Computed Fermi velocity and density of states near the Fermi level in crystals of two elements

The table below lists the Fermi velocity and density of states near the Fermi level of 18 crystals of two elements. I calculated all values with LDA+SOC in FLEUR MaX-R8.1. All calculations start from structures relaxed with another method, r2SCAN.

```
crystal     structure  mean Fermi velocity (×10⁵ m/s)  DOS within 0.2 eV of the Fermi level (states/eV per atom)
LiB          P6_3/mmc                             5.8                                                      0.150
Zn2Ge    antifluorite                            10.3                                                      0.220
Zn2Si    antifluorite                            10.2                                                      0.226
LaPd3      Cu3Au type                             7.3                                                      0.250
TaSi2          I4/mmm                             7.5                                                      0.281
Zn2Sn    antifluorite                            10.8                                                      0.289
InAg3      Cu3Au type                            11.8                                                      0.308
PtB          P6_3/mmc                             5.6                                                      0.347
AlNi        CsCl type                             7.4                                                      0.411
ZrPd3      Cu3Au type                             2.4                                                      0.431
AlAg        CsCl type                             8.7                                                      0.455
AlCo        CsCl type                             3.1                                                      0.508
TaS         NiAs type                             5.6                                                      0.618
LuPd3      Cu3Au type                             3.8                                                      0.657
NiS         NiAs type                             3.4                                                      0.665
NbS         NiAs type                             5.1                                                      0.676
VS          NiAs type                             3.4                                                      0.775
AlRu        CsCl type                             5.6                                                      0.776
```

No crystal in the table has a Fermi velocity above that of InAg3 (11.8 ×10⁵ m/s) or below that of ZrPd3 (2.4 ×10⁵ m/s). As a rule, where the density of states near the Fermi level is higher, the Fermi velocity is lower. Compare AlRu with ZrPd3: with density of states near the Fermi level values of 0.776 states/eV per atom and 0.431 states/eV per atom, the density of states near the Fermi level of AlRu is higher. Its Fermi velocity, however, is higher, at 5.6 ×10⁵ m/s against 2.4 ×10⁵ m/s. InAg3 and LiB do not follow the tendency either: InAg3 has the higher density of states near the Fermi level (0.308 states/eV per atom against 0.150 states/eV per atom), yet its Fermi velocity is higher (11.8 ×10⁵ m/s against 5.8 ×10⁵ m/s). Take the series VS 3.4 ×10⁵ m/s, NbS 5.1 ×10⁵ m/s, TaS 5.6 ×10⁵ m/s. One element goes down its group step by step, and each step raises the Fermi velocity.